Summary of formation energy and lattice parameter b for crystals of space group Immm that contain nitrogen

The table lists the formation energy and lattice parameter b of 10 crystals of space group Immm that contain nitrogen, calculated with PET-OMAD-S in UPET.

\begin{tabular}{lrr}
\hline
crystal & formation energy (eV/atom) & b (Å) \\
\hline
YIn4N5 & -0.252 & 4.74 \\
YGa4N5 & -0.429 & 4.52 \\
Nb3CN2 & -1.046 & 4.37 \\
YAl4N5 & -1.275 & 4.39 \\
YAl2N3 & -1.301 & 4.56 \\
Sc3Al2N5 & -1.739 & 4.39 \\
Lu2Sc3N5 & -1.897 & 4.55 \\
ZrHf4N5 & -1.947 & 4.51 \\
Zr2Hf3N5 & -1.959 & 4.52 \\
Sc2HfN3 & -2.132 & 4.46 \\
\hline
\end{tabular}

- We saw no clear link between the lattice parameter b and the formation energy of these crystals.
- The series YAl4N5 −1.275 eV/atom, YGa4N5 −0.429 eV/atom, YIn4N5 −0.252 eV/atom differed in one element only, taken down a group, and the formation energy rose throughout.
- Taken as a group, the 4 crystals that contain yttrium averaged −0.814 eV/atom in formation energy, the remaining ones −1.787 eV/atom.
- YGa4N5 (4.52 Å) and ZrHf4N5 (4.51 Å) were close in lattice parameter b but far apart in formation energy, at −0.429 eV/atom and −1.947 eV/atom.